**Crystals of space group P2_1/m, minimum direct gap, lattice parameter b and mean nearest-neighbour distance**

7 crystals of space group P2_1/m, minimum direct gap, lattice parameter b and mean nearest-neighbour distance. All values calculated with GFN1-xTB in tblite.

```
crystal  minimum direct gap (eV)  b (Å)  mean nearest-neighbour distance (Å)
Si2CN4                     3.802  2.744                                 1.59
Si2GeN4                    3.884  3.001                                 1.77
HfSi2N4                    1.443  3.079                                 1.79
ZrSi2N4                    1.348  3.136                                 1.79
Si2PbN4                    1.031  3.105                                 1.79
W2SeS3                     1.885  3.218                                 2.43
SiGe                       0.414  4.035                                 2.45
```

In most cases, the larger the lattice parameter b, the larger the mean nearest-neighbour distance. Mean nearest-neighbour distance: maximum 2.45 Å (SiGe), minimum 1.59 Å (Si2CN4).